The following table contains calculated values of maximum shift of a host atom and outward shift of the neighbours for 16 nitrogen vacancies. The calculations were carried out in VASP with PBEsol.

| crystal | crystal structure | defect | max. shift of a host atom (Å) | mean outward shift of neighbours (Å) |
|---|---|---|---|---|
| TaNb7N8 | Fmm2 | N vacancy (site 3 of 3), cell of 31 atoms | 0.02 | 0.012 |
| Ta6CN2 | P312 | N vacancy (site 1 of 2), cell of 26 atoms | 0.03 | 0.009 |
| Al2GaN3 | Cm | N vacancy (site 4 of 6), cell of 23 atoms | 0.03 | -0.021 |
| ZrHf3N4 | P4/mmm | N vacancy (next to 5 Hf and 1 Zr), cell of 31 atoms | 0.04 | 0.020 |
| HfNbN2 | P-6m2 | N vacancy, cell of 35 atoms | 0.07 | 0.004 |
| Al2Ga3InN6 | R3 | N vacancy (site 1 of 4), cell of 23 atoms | 0.09 | -0.013 |
| GaIn3N4 | P3m1 | N vacancy (site 2 of 4), cell of 31 atoms | 0.09 | -0.076 |
| Ge3N4 | P6_3/m | N vacancy (site 1 of 2), cell of 27 atoms | 0.11 | -0.106 |
| GaAlN2 | P4/mmm | N vacancy (next to 4 Al and 2 Ga), +0.8% biaxial strain in the (001) plane, cell of 31 atoms | 0.13 | 0.026 |
| InAlN2 | P3m1 | N vacancy (next to 4 In), cell of 31 atoms | 0.14 | -0.082 |
| AlBN2 | P3m1 | N vacancy (1-fold site), cell of 35 atoms | 0.16 | 0.163 |
| Si5GeN8 | I-4 | N vacancy (next to 3 Si), cell of 27 atoms | 0.19 | -0.059 |
| ZnGeN2 | R3m | N vacancy (next to 1 Ge and 3 Zn), cell of 27 atoms | 0.20 | -0.047 |
| In3AsPN | Imm2 | N vacancy, cell of 29 atoms | 0.27 | 0.049 |
| Al3AsPN | Imm2 | N vacancy, cell of 29 atoms | 0.28 | 0.151 |
| ZnCdC4S4N4 | I-4 | N vacancy, cell of 27 atoms | 0.87 | -0.790 |

Of all crystals in the table, the N vacancy in ZnCdC4S4N4 has the largest maximum shift of a host atom, 0.87 Å, while the N vacancy in TaNb7N8 has the smallest maximum shift of a host atom, 0.02 Å. From these values, no clear connection between maximum shift of a host atom and outward shift of the neighbours can be drawn.